We computed the band gap, ionisation energy and electron affinity of 10 films with (0001) faces at the PBE level in Quantum ESPRESSO 7.5, and the table gathers the values.

```
crystal          crystal structure                              film  band gap (eV)  ionisation energy (eV)  electron affinity (eV)
SnO2(0001)                  P3_221                            10.6 Å           1.72                   7.462                   5.738
Ge4F(0001)                       –  13 Å, H-capped, F at the surface           0.00                   6.963                   6.938
Ge15P2N18(0001)                  –             8 Å, P at the surface           0.98                   5.734                   4.755
Al2O3(0001)                   R-3c                             4.4 Å           3.35                   5.569                   2.223
AlN(0001)                        –           15 Å, Al at the surface           3.23                   5.225                   1.993
MgSiO3(0001)                   R-3                            18.3 Å           4.02                   5.149                   1.126
Sn(0001)                  P6_3/mmc                   3.9 Å, H-capped           0.50                   4.961                   4.463
Si(0001)                  P6_3/mmc                  19.1 Å, H-capped           0.61                   4.497                   3.885
SrMgCdP2(0001)                   –           15 Å, Mg at the surface           1.09                   3.829                   2.739
Y2O3(0001)                    R-3c                            10.0 Å           2.28                   3.544                   1.265
```

MgSiO3(0001) has the largest band gap in the table, at 4.02 eV, and Ge4F(0001) has the smallest band gap, at 0.00 eV. As a rule, though not a strict one, the electron affinity decreases as the band gap increases. Compare SnO2(0001) and Si(0001). SnO2(0001) has the larger band gap, 1.72 eV against 0.61 eV, yet the electron affinity of SnO2(0001), at 5.738 eV, is larger than the 3.885 eV of Si(0001). A second exception is Al2O3(0001), which has a larger band gap than Y2O3(0001) (3.35 eV against 2.28 eV), yet its electron affinity is larger than that of Y2O3(0001) (2.223 eV against 1.265 eV). Of the crystals listed, 4 contain oxygen. Their band gap averages 2.84 eV, against 1.07 eV for the remaining ones.